The table below lists band gap, energy above the bulk, effective hole mass and effective electron mass for 7 sheets that contain selenium, all calculated with optB88-vdW in CP2K.

```json
[
  {"crystal": "WMoSe4", "form": "single layer", "band gap (eV)": 1.4, "energy above the bulk (J/m²)": 0.41, "hole mass (mₑ)": 0.56, "electron mass (mₑ)": 0.5},
  {"crystal": "WSe2", "form": "3 layers", "band gap (eV)": 1.2, "energy above the bulk (J/m²)": 0.41, "hole mass (mₑ)": 0.99, "electron mass (mₑ)": 0.6},
  {"crystal": "HfSe2", "form": "single layer", "band gap (eV)": 0.7, "energy above the bulk (J/m²)": 0.39, "hole mass (mₑ)": 0.18, "electron mass (mₑ)": 0.3},
  {"crystal": "Al2SeS", "form": "3 layers", "band gap (eV)": 1.5, "energy above the bulk (J/m²)": 0.34, "hole mass (mₑ)": 4.66, "electron mass (mₑ)": 0.5},
  {"crystal": "HfSeS", "form": "2 layers", "band gap (eV)": 0.7, "energy above the bulk (J/m²)": 0.42, "hole mass (mₑ)": 0.20, "electron mass (mₑ)": 0.3},
  {"crystal": "Hf3Se5S", "form": "2 layers", "band gap (eV)": 0.7, "energy above the bulk (J/m²)": 0.38, "hole mass (mₑ)": 0.21, "electron mass (mₑ)": 0.4},
  {"crystal": "PtSnSe4", "form": "3 layers", "band gap (eV)": 0.5, "energy above the bulk (J/m²)": 0.38, "hole mass (mₑ)": 0.41, "electron mass (mₑ)": 0.4}
]
```

The band gap ranges from 0.5 eV for PtSnSe4 to 1.5 eV for Al2SeS. Crystals with a larger effective hole mass tend to have a larger band gap as well. Against the trend, PtSnSe4 combines a larger effective hole mass than HfSe2 (0.41 mₑ versus 0.18 mₑ) with a smaller band gap (0.5 eV versus 0.7 eV). Averaged over the 3 crystals that contain hafnium, the band gap is 0.7 eV, against 1.1 eV for the rest.